Results for crystals that contain hafnium: elastic constant C11, mean nearest-neighbour distance and elastic constant C12

Each of the 17 crystals that contain hafnium in the table was calculated with PET-OMat-S in UPET, and the rows give the resulting elastic constant C11, mean nearest-neighbour distance and elastic constant C12.

```
crystal      structure  C11 (GPa)  mean nearest-neighbour distance (Å)  C12 (GPa)
HfNb2CrC4          R3m        451                                2.203      147.9
Zr2HfW3N6          P-6        447                                2.077      215.9
HfNb4C2N3          R3m        431                                2.224      159.6
HfMoN2             P-6        430                                2.101      221.5
Zr3HfN4           R-3m        408                                2.278      144.9
HfNbN           P4/nmm        327                                2.192      137.9
HfO2            rutile        261                                2.095      188.6
HfVSiC             R3m        246                                2.250      105.2
ZrHfCu2Si4        P4mm        226                                2.551      104.4
HfTi5Ga4          P4/m        214                                2.624       54.0
HfZnPd6         P4/mmm        203                                2.772      134.8
HfTaSi2           R-3m        202                                2.604       93.2
Hf3NbFe8          P3m1        190                                2.563       56.9
MgHfCu2O4        P-6m2        165                                2.060      132.0
HfAg3       Cu3Au type        111                                2.997       98.1
ScHfSn          P4/nmm         96                                3.009       69.3
KHfAsCl2         P-6m2         57                                2.680       53.5
```

As a rule, where the elastic constant C12 is higher, the mean nearest-neighbour distance is smaller. The elastic constant C12 of HfNb4C2N3 is higher than that of MgHfCu2O4, 159.6 GPa compared with 132.0 GPa, and still its mean nearest-neighbour distance is larger: 2.224 Å for HfNb4C2N3, 2.060 Å for MgHfCu2O4.